A table of density and mean nearest-neighbour distance for crystals of four elements

Using PBE in VASP, we calculated the density and mean nearest-neighbour distance of 10 crystals of four elements, and the results are listed below. The column for mean atomic mass is taken from the formula of each crystal, not from the calculations.

```
crystal      structure  mean atomic mass (u)  density (g/cm³)  mean nearest-neighbour distance (Å)
Y3In2BN6          P4mm                  49.3             6.06                                 2.00
TiTaNb2C2         P3m1                  73.1             8.77                                 2.18
Ga2In3AsN4         R3m                  61.5             6.16                                 2.14
Hf2TiVSe8           Pm                  90.6             5.87                                 2.48
Y2Sc2AlN5       I4/mmm                  36.5             4.85                                 2.15
KYTi2O6         P4/mmm                  32.0             4.49                                 2.10
Ti4Pd3PtSi8         Pm                  58.2             6.53                                 2.49
ScZn2SbO6        Fm-3m                  39.3             5.15                                 2.14
GaIn4Sb4P           Cm                 104.7             5.27                                 2.69
SnPb3Te2S2      P4/mmm                 132.5             7.08                                 3.12
```

There is a general tendency for the mean atomic mass to be higher in crystals whose mean nearest-neighbour distance is larger. Counterexample: Y2Sc2AlN5, mean nearest-neighbour distance 2.15 Å, mean atomic mass 36.5 u, against Y3In2BN6, mean nearest-neighbour distance 2.00 Å, mean atomic mass 49.3 u. The mean nearest-neighbour distance is larger for Y2Sc2AlN5, the mean atomic mass lower. Of all entries, SnPb3Te2S2 has the largest mean nearest-neighbour distance at 3.12 Å, and Y3In2BN6 has the smallest mean nearest-neighbour distance at 2.00 Å.